Calculated volume per atom and density of 12 crystals that contain lithium. Method PBEsol, program VASP. The mean atomic mass is not calculated but taken from the formula.

| crystal | structure | volume per atom (Å³) | mean atomic mass (u) | density (g/cm³) |
|---|---|---|---|---|
| LiCdAu6 | P4/mmm | 16.7 | 162.6 | 16.18 |
| LiTbPb | half-Heusler | 24.2 | 124.4 | 8.54 |
| LiTaSe3 | R-3c | 22.0 | 85.0 | 6.42 |
| Li2TaNbSe6 | R3 | 21.5 | 76.2 | 5.89 |
| LiAg2 | CdI2 type | 15.9 | 74.2 | 7.73 |
| Li4GaAu2As | R3m | 14.7 | 70.8 | 7.97 |
| CaLi4Se2I2 | P4/mmm | 26.1 | 53.3 | 3.39 |
| Li3Sb | I4/mmm | 17.1 | 35.6 | 3.46 |
| LiNbF3 | R-3c | 11.2 | 31.4 | 4.65 |
| NaLiTi2O4 | C2/m | 9.7 | 23.7 | 4.06 |
| LiVPO5 | Aem2 | 10.9 | 21.1 | 3.22 |
| K2Li8NbVO10 | P1 | 10.6 | 19.9 | 3.12 |

Volume per atom is largest for CaLi4Se2I2 (26.1 Å³) and smallest for NaLiTi2O4 (9.7 Å³). Crystals with a higher mean atomic mass mostly have a larger volume per atom. Against the trend, LiCdAu6 has a higher mean atomic mass than CaLi4Se2I2, 162.6 u against 53.3 u, while its volume per atom of 16.7 Å³ is smaller than the 26.1 Å³ of CaLi4Se2I2. Averaged over the 3 crystals that contain selenium, volume per atom is 23.2 Å³. The remaining crystals average 14.6 Å³.